## Fermi velocity and formation energy of crystals of two elements

For 17 crystals of two elements, we calculated the Fermi velocity and formation energy with PBE in ABINIT, and the results are collected in the table below.

```
crystal             mean Fermi velocity (×10⁵ m/s)  formation energy (eV/atom)
InCd (R-3m)                                  15.58                        0.02
Ag3Au (R-3m)                                 13.06                       −0.02
Ag3Au (Cu3Au type)                           10.48                       −0.05
AlAg (WC type)                               10.02                       −0.05
In3Ag (P-6m2)                                 9.88                        0.03
WMo (Cmmm)                                    7.55                        0.00
TaMo (CsCl type)                              7.46                       −0.19
NbSi2 (I4/mmm)                                6.75                       −0.46
MoN (WC type)                                 6.16                       −0.33
TaNb (CsCl type)                              5.25                        0.00
TiCu (P4/nmm)                                 3.62                       −0.16
NiRu (R-3m)                                   3.52                        0.16
NiCu (WC type)                                3.32                        0.03
NbN (wurtzite)                                3.25                       −0.78
CoIr (NiAs type)                              3.10                        0.04
TaRu (CsCl type)                              3.01                       −0.27
TiC (WC type)                                 2.65                       −0.23
```

At 0.16 eV/atom, the formation energy of NiRu is the highest in the table. That of NbN, −0.78 eV/atom, is the lowest. Comparing the formation energy with the Fermi velocity across the table reveals no clear trend. Separating the 3 crystals that contain niobium from the rest gives mean formation energies of −0.41 eV/atom and −0.07 eV/atom, respectively.